The table below lists the mean nearest-neighbour distance and density of states near the Fermi level of 10 crystals that contain chromium, all calculated with PBEsol in the unnamed code.

```json
[
  {"crystal": "Y2MnCrO6", "structure": "P-6m2", "mean nearest-neighbour distance (Å)": 1.986, "DOS within 0.2 eV of the Fermi level (states/eV per atom)": 0.251},
  {"crystal": "Ba2MgCrO6", "structure": "P4/mmm", "mean nearest-neighbour distance (Å)": 2.056, "DOS within 0.2 eV of the Fermi level (states/eV per atom)": 0.345},
  {"crystal": "ZrTi2Cr2N5", "structure": "R3m", "mean nearest-neighbour distance (Å)": 2.086, "DOS within 0.2 eV of the Fermi level (states/eV per atom)": 0.424},
  {"crystal": "Ba2MnCrO6", "structure": "P4/mmm", "mean nearest-neighbour distance (Å)": 2.095, "DOS within 0.2 eV of the Fermi level (states/eV per atom)": 0.421},
  {"crystal": "Cr2GaC", "structure": "P6_3/mmc", "mean nearest-neighbour distance (Å)": 2.112, "DOS within 0.2 eV of the Fermi level (states/eV per atom)": 0.819},
  {"crystal": "Nb2CrSi6", "structure": "C222", "mean nearest-neighbour distance (Å)": 2.501, "DOS within 0.2 eV of the Fermi level (states/eV per atom)": 0.416},
  {"crystal": "LuCrAsS", "structure": "P4/nmm", "mean nearest-neighbour distance (Å)": 2.526, "DOS within 0.2 eV of the Fermi level (states/eV per atom)": 0.274},
  {"crystal": "ThCr2Ge2", "structure": "I4/mmm", "mean nearest-neighbour distance (Å)": 2.608, "DOS within 0.2 eV of the Fermi level (states/eV per atom)": 0.691},
  {"crystal": "Ti8Cr", "structure": "I4/mmm", "mean nearest-neighbour distance (Å)": 2.654, "DOS within 0.2 eV of the Fermi level (states/eV per atom)": 1.831},
  {"crystal": "Nb8Cr", "structure": "I4/mmm", "mean nearest-neighbour distance (Å)": 2.748, "DOS within 0.2 eV of the Fermi level (states/eV per atom)": 1.363}
]
```

As a rule, crystals with a larger mean nearest-neighbour distance also have a higher density of states near the Fermi level, though there are exceptions. Compared with ZrTi2Cr2N5, LuCrAsS has the larger mean nearest-neighbour distance (2.526 Å against 2.086 Å), yet its density of states near the Fermi level of 0.274 states/eV per atom is lower than the 0.424 states/eV per atom of ZrTi2Cr2N5. Among the crystals in the table, 3 contain oxygen. Their mean density of states near the Fermi level is 0.339 states/eV per atom, whereas the mean for the others is 0.831 states/eV per atom.